## Results for films that contain copper: mean nearest-neighbour distance and work function

For 12 films that contain copper we calculated mean nearest-neighbour distance and work function with LDA, using Quantum ESPRESSO 7.5, and collected the results in the table.

| crystal | crystal structure | film | mean nearest-neighbour distance (Å) | work function (eV) |
|---|---|---|---|---|
| Mg3Cu2O5(110) | – | 8 Å, Cu at the surface | 1.87 | 5.8 |
| TiNiCu(110) | I4mm | 4.3 Å | 2.33 | 4.7 |
| Co4Cu(001) | Immm | 6.1 Å | 2.35 | 4.9 |
| Fe2CoCu(110) | Pmmm | 8.0 Å | 2.38 | 5.4 |
| Cu2Au(11-20) | CdI2 type | 5.4 Å | 2.42 | 5.1 |
| Al2Cu(100) | I4/mcm | 8.9 Å | 2.44 | 4.4 |
| Cu4Au(10-11) | R-3m | 6.9 Å | 2.44 | 5.0 |
| Ni2CuPt2Ir(001) | – | 12 Å, Ir at the surface | 2.50 | 5.9 |
| CuPt(110) | P4mm | 7.7 Å | 2.51 | 5.6 |
| Cu3Pt3Si2Sn4(10-10) | – | 11 Å, Si at the surface | 2.53 | 5.0 |
| Cu3Pt3Ge2Sn4(10-10) | – | 11 Å, Ge at the surface | 2.57 | 4.8 |
| CuPtSn2(10-10) | – | 11 Å, Sn at the surface | 2.62 | 4.6 |

Ni2CuPt2Ir(001) tops the table in work function with 5.9 eV, while Al2Cu(100) comes last with 4.4 eV. We see no clear relation between the mean nearest-neighbour distance and the work function here.